Calculated electron affinity, band gap and ionisation energy for films that contain aluminium

For 9 films that contain aluminium we calculated the electron affinity, band gap and ionisation energy with PBE+D3 in CP2K, and the table collects the results. One thing to keep in mind is that the structures were relaxed with PBE before these calculations were done.

| crystal | crystal structure | film | electron affinity (eV) | band gap (eV) | ionisation energy (eV) |
|---|---|---|---|---|---|
| AlInS3(10-10) | R-3 | 3.7 Å | 4.48 | 1.9 | 6.397 |
| AlAs(110) | zinc blende | 6.1 Å | 5.11 | 0.3 | 5.415 |
| Al5As4P(11-20) | R3m | 8.0 Å | 4.11 | 1.2 | 5.347 |
| Al4AsP3(11-20) | R3m | 3.9 Å | 3.92 | 2.2 | 6.162 |
| ZnAlInO4(11-20) | R3m | 4.9 Å | 4.53 | 1.2 | 5.761 |
| AlGaInN3(11-20) | P3m1 | 9.9 Å | 4.36 | 1.0 | 5.321 |
| AlN(110) | zinc blende | 6.2 Å | 3.24 | 2.6 | 5.796 |
| Al2O3(11-20) | R-3c | 7.2 Å | 3.88 | 3.1 | 7.019 |
| AlGaInAs3(010) | – | 10 Å, As at the surface | 4.14 | 0.8 | 4.940 |

The ionisation energy spans from 4.940 eV for AlGaInAs3(010) up to 7.019 eV for Al2O3(11-20). The band gap and the ionisation energy mostly go up together here. Where the band gap is larger, the ionisation energy is usually higher too. AlGaInN3(11-20) and AlAs(110) go against the trend. AlGaInN3(11-20) has the larger band gap of the two (1.0 eV versus 0.3 eV), but its ionisation energy of 5.321 eV is lower than the 5.415 eV we get for AlAs(110).